Here we summarize LAK calculations in VASP of the densities of states near the Fermi level for 12 crystals that contain tantalum. We took the structures as relaxed with r2SCAN and did not relax them again. The column with the mean atomic mass needs no calculation, since it follows from the formula.

```
crystal              DOS within 0.2 eV of the Fermi level (states/eV per atom)  mean atomic mass (u)
Sr2TiTaO6 (P4/mmm)                                                        0.22                    50
TiTa2Cr2C5 (I4/mmm)                                                       0.35                    57
TiTaNb2C4 (P2/m)                                                          0.33                    58
TiTaSi2 (P4/mmm)                                                          0.54                    71
HfTaNb2C4 (R3m)                                                           0.28                    74
ZrTa2N3 (P-3m1)                                                           0.35                    83
TaN (wurtzite)                                                            0.15                    97
Ta3WN4 (Imm2)                                                             0.27                    98
Ta3Si2Ge4 (C222)                                                          0.34                    99
Ta3Cr5 (P4/mmm)                                                           0.60                   100
TaNbBiAs (Cm)                                                             0.22                   139
Ta2W4Mo (R-3m)                                                            0.35                   170
```

- The density of states near the Fermi level spans from 0.15 states/eV per atom for TaN to 0.60 states/eV per atom for Ta3Cr5.
- Across the table, the density of states near the Fermi level does not follow the mean atomic mass in any obvious way.
- With almost equal mean atomic mass (99 u for Ta3Si2Ge4, 100 u for Ta3Cr5), these two still differ clearly in density of states near the Fermi level: 0.34 states/eV per atom against 0.60 states/eV per atom.